**Ionisation energy and minimum direct gap across films with (001) faces that contain oxygen**

For 8 films with (001) faces that contain oxygen I calculated the ionisation energy and minimum direct gap with r2SCAN, using the unnamed plane-wave code, and collected the results in the table below.

\begin{tabular}{lrrrr}
\hline
crystal & crystal structure & film & ionisation energy (eV) & minimum direct gap (eV) \\
\hline
Th2CeO6(001) & Immm & 17.5 Å & 4.6 & 1.96 \\
HfO2(001) & rutile & 19.4 Å & 6.0 & 4.33 \\
Ag2CO3(001) & P2\_1/m & 9.8 Å & 6.4 & 1.60 \\
Ga2O3(001) & C2/m & 22.6 Å & 7.1 & 1.76 \\
MoPbO4(001) & I4\_1/a & 9.0 Å & 7.2 & 3.00 \\
AgIO4(001) & I4\_1/a & 11.7 Å & 7.4 & 1.05 \\
ZnMoO4(001) & P2/c & 7.3 Å & 7.9 & 2.81 \\
CO2(001) & P4\_12\_12 & 7.1 Å & 9.5 & 6.30 \\
\hline
\end{tabular}

If you compare the minimum direct gap column with the ionisation energy column, there is no clear pattern between them in this set. The largest minimum direct gap in the table belongs to CO2(001) (6.30 eV). The smallest belongs to AgIO4(001) (1.05 eV).